The unnamed code was used to calculate the minimum direct gap and shear modulus of 8 crystals of space group Pmn2_1 with r2SCAN, and the results were entered in the table.

```
crystal    minimum direct gap (eV)  shear modulus (GPa)
CsRbPb2I6                    2.894                 6.28
MgZnO2                       2.392                46.57
Al2AsP                       1.745                48.29
FeSbI                        0.778                56.32
FeAsI                        0.910                63.09
FePI                         0.905                65.02
OsTeSe                       1.198                90.15
GaAlN2                       3.452               123.00
```

No crystal in the table exceeded GaAlN2 in minimum direct gap, which came to 3.452 eV, and none fell below FeSbI, at 0.778 eV. Between the minimum direct gap and the shear modulus, the table revealed no consistent tendency.

Taken separately, the 3 crystals that contain iron averaged 0.864 eV in minimum direct gap, while the others averaged 2.336 eV. The minimum direct gap changed direction along FePI 0.905 eV, FeAsI 0.910 eV, FeSbI 0.778 eV, in which only one element changed, moving down its group.